We calculated the in-plane Young's modulus and mean nearest-neighbour distance for 7 sheets that contain silicon with PBE in VASP. The results are given in the table.

```
crystal	in-plane Young's modulus (N/m)	mean nearest-neighbour distance (Å)
SiTe2	13	2.729
SiSe2	88	2.484
SiPbAs2	60	2.481
SiGeSe2S2	78	2.394
Si7C	85	2.022
GeSiC2	151	1.806
SiC	162	1.788
```

The table showed a tendency for the in-plane Young's modulus to be lower in crystals whose mean nearest-neighbour distance was larger. Comparing SiSe2 with SiGeSe2S2 gave a counterexample. The mean nearest-neighbour distance of SiSe2, 2.484 Å, was larger than that of SiGeSe2S2, 2.394 Å, whereas its in-plane Young's modulus, 88 N/m, was higher than the 78 N/m found for SiGeSe2S2.